### Minimum direct gap and electron affinity for films with (11-20) faces

For 13 films with (11-20) faces, the minimum direct gap and electron affinity were calculated in SIESTA with LDA. The results are tabulated here.

| crystal | crystal structure | film | minimum direct gap (eV) | electron affinity (eV) |
|---|---|---|---|---|
| KYF4(11-20) | R-3m | 7.9 Å | 6.8 | 1.0 |
| NaTlF2(11-20) | R-3m | 3.5 Å | 4.2 | 1.9 |
| Mg4Se3S(11-20) | R3m | 10.3 Å | 2.8 | 3.5 |
| Zn2CdSe3(11-20) | P3m1 | 8.1 Å | 1.9 | 4.1 |
| AlP(11-20) | wurtzite | 7.7 Å | 1.8 | 4.0 |
| NaAlSeS(11-20) | R3m | 9.0 Å | 1.8 | 3.0 |
| In2SbP(11-20) | P3m1 | 4.3 Å | 1.6 | 3.7 |
| AlGaInAs3(11-20) | P3m1 | 8.1 Å | 1.4 | 4.1 |
| ZnSnN2(11-20) | R3m | 3.4 Å | 1.2 | 4.6 |
| InSb(11-20) | wurtzite | 6.9 Å | 1.1 | 4.3 |
| GaInSb2(11-20) | P3m1 | 6.7 Å | 0.9 | 4.5 |
| InAs(11-20) | wurtzite | 10.7 Å | 0.9 | 4.2 |
| GeSnTeSe(11-20) | R3m | 8.3 Å | 0.8 | 4.2 |

For ZnSnN2(11-20) the electron affinity is 4.6 eV, the largest electron affinity listed. For KYF4(11-20) it is 1.0 eV, the smallest electron affinity listed. A larger electron affinity mostly goes with a smaller minimum direct gap in this table. Compare ZnSnN2(11-20) and GeSnTeSe(11-20): electron affinity 4.6 eV against 4.2 eV, minimum direct gap 1.2 eV against 0.8 eV. Despite the larger electron affinity, ZnSnN2(11-20) has the larger minimum direct gap.